Elastic constant C44 and mean nearest-neighbour distance for a set of crystals that contain niobium

Using UPET with PET-OMAD-S, I obtained elastic constant C44 and mean nearest-neighbour distance for 7 crystals that contain niobium. These are listed in the table.

```
crystal    structure  C44 (GPa)  mean nearest-neighbour distance (Å)
Ti3Nb2N5        R-3m        194                                2.126
NbMo2CN2       P-6m2        196                                2.179
Ta4NbC5       I4/mmm        107                                2.212
Nb4PC2S        P-6m2        144                                2.292
Nb2BiSbS4      P-3m1          7                                2.545
Nb2WMo2         R-3m         88                                2.732
NbCu          P4/mmm         96                                2.736
```

Crystals with a larger mean nearest-neighbour distance mostly have a lower elastic constant C44. NbCu and Nb2BiSbS4 are an exception. NbCu has the larger mean nearest-neighbour distance (2.736 Å against 2.545 Å). Yet its elastic constant C44 is higher, at 96 GPa against 7 GPa. The largest mean nearest-neighbour distance in the table belongs to NbCu (2.736 Å), the smallest to Ti3Nb2N5 (2.126 Å).